### Ionisation energy, electron affinity and minimum direct gap for a set of single layers

Using r2SCAN as implemented in GPAW, the ionisation energy, electron affinity and minimum direct gap of 10 single layers were calculated. The results are shown below. The calculations start from structures that had been relaxed beforehand with PBE.

| crystal | ionisation energy (eV) | electron affinity (eV) | minimum direct gap (eV) |
|---|---|---|---|
| HfSnS4 | 7.0 | 6.3 | 1.35 |
| CuAuCl2O4 | 7.1 | 6.1 | 1.02 |
| CuAuBr2O4 | 6.8 | 6.0 | 0.87 |
| Sb2S3 | 6.1 | 5.1 | 1.18 |
| Sc2Ge2S5 | 6.3 | 5.0 | 1.24 |
| InGeBiSe4 | 5.9 | 5.0 | 1.09 |
| HfPtSe4 | 5.8 | 4.7 | 1.13 |
| Bi2Te2Se | 5.7 | 4.6 | 1.43 |
| MoSe2 | 5.5 | 4.0 | 1.53 |
| MoTe2 | 5.0 | 3.9 | 1.17 |

Where the electron affinity is larger, the ionisation energy is mostly higher as well. Not every pair follows the pattern. For HfSnS4 and CuAuCl2O4, the electron affinities are 6.3 eV and 6.1 eV, so HfSnS4 has the larger electron affinity, yet the ionisation energies are 7.0 eV and 7.1 eV, and the ionisation energy of HfSnS4 is the lower one. Among the 4 crystals that contain selenium, the ionisation energy averages 5.7 eV, while the others average 6.4 eV.